# Estimated Vickers hardness, Debye temperature and density across crystals that contain gallium

Below, 12 crystals that contain gallium are compared by their estimated Vickers hardness, Debye temperature and density. Every entry is a calculated result, obtained with GFN1-xTB in tblite 0.8.0.

| crystal | estimated Vickers hardness (GPa) | elastic Debye temperature (K) | density (g/cm³) |
|---|---|---|---|
| Al2Ga2AsP3 (Fmm2) | 5 | 378.66 | 3.4 |
| Al5GaAs3P3 (Cm) | 5 | 376.91 | 3.3 |
| Al2GaAs2P (I-4m2) | 5 | 343.16 | 3.8 |
| Al3Ga5As4P4 (Cm) | 5 | 335.47 | 3.9 |
| Ga4InAs2P3 (P1) | 5 | 316.24 | 4.5 |
| Al3Ga3As5P (Cm) | 5 | 313.85 | 4.3 |
| Ga2In3P5 (Imm2) | 5 | 311.18 | 4.3 |
| Al4GaAs5 (Cm) | 4 | 309.94 | 4.1 |
| Al3Ga4As7 (Cm) | 4 | 294.86 | 4.6 |
| Ga3AlAs4 (P-43m) | 4 | 265.22 | 4.8 |
| Ga4InAs5 (R3m) | 4 | 257.72 | 5.3 |
| Ga3InAs4 (P-4m2) | 4 | 241.74 | 5.3 |

The mean density is 3.9 g/cm³ for the 7 crystals that contain phosphorus. It is 4.8 g/cm³ for all other crystals in the table. The Debye temperature and the density tend to move in opposite directions. Ga4InAs2P3 and Al4GaAs5 run against this tendency. Ga4InAs2P3 has the higher Debye temperature (316.24 K against 309.94 K), yet its density is higher (4.5 g/cm³ against 4.1 g/cm³).